# Single layers and their minimum direct gap and mean nearest-neighbour distance

We calculated the minimum direct gap and mean nearest-neighbour distance of 14 single layers with MS2, using GPAW 26.7.0, and collected the results in the table.

| crystal | minimum direct gap (eV) | mean nearest-neighbour distance (Å) |
|---|---|---|
| BiSbSe3 | 1.1 | 2.8471 |
| ScBiTeSe2 | 0.9 | 2.8353 |
| ScSbTeSe2 | 0.7 | 2.8047 |
| ScInTeSe2 | 1.3 | 2.7559 |
| ZrTeSe | 0.7 | 2.7527 |
| WMoTe4 | 1.2 | 2.7004 |
| PtTe2 | 1.2 | 2.6623 |
| HfTeS | 0.8 | 2.6462 |
| GeSb2S4 | 0.5 | 2.6375 |
| ZrPtSe2S2 | 1.4 | 2.4650 |
| MoSeS | 1.6 | 2.4468 |
| MoS2 | 1.7 | 2.4061 |
| WMoS4 | 1.8 | 2.4025 |
| PtS2 | 2.2 | 2.3856 |

Crystals with a larger mean nearest-neighbour distance mostly have a smaller minimum direct gap. An exception is BiSbSe3: its mean nearest-neighbour distance is larger than that of GeSb2S4 (2.8471 Å against 2.6375 Å), yet its minimum direct gap is larger (1.1 eV against 0.5 eV).